The band gaps of crystals that contain lutetium as calculated

I used CP2K 2026.2 with optB88-vdW to calculate the band gaps of 7 crystals that contain lutetium. The table collects the results. All calculations start from structures that I relaxed earlier with PBE. The mean atomic mass in the table is not a calculated result. It follows from the formula.

<table>
<tr><th>crystal</th><th>structure</th><th>mean atomic mass (u)</th><th>band gap (eV)</th></tr>
<tr><td>LuPtBi</td><td>half-Heusler</td><td>193</td><td>0.00</td></tr>
<tr><td>LuAlHgC2</td><td>P-4m2</td><td>85</td><td>0.37</td></tr>
<tr><td>LuAlSnC2</td><td>P-4m2</td><td>69</td><td>0.00</td></tr>
<tr><td>LuAlCdC2</td><td>P-4m2</td><td>68</td><td>0.82</td></tr>
<tr><td>LuZnAlC2</td><td>P-4m2</td><td>58</td><td>0.67</td></tr>
<tr><td>LuMgAlC2</td><td>P-4m2</td><td>50</td><td>0.45</td></tr>
<tr><td>LaLuAl2O6</td><td>R3</td><td>46</td><td>5.28</td></tr>
</table>

Where the mean atomic mass is higher, the band gap tends to be smaller. One deviation concerns LuAlCdC2 and LuMgAlC2: with 68 u against 50 u, LuAlCdC2 has the higher mean atomic mass, yet its band gap, 0.82 eV, is larger than the 0.45 eV of LuMgAlC2. Calculations of this kind do not show whether all of these crystals can be made, and some of them exist only on paper.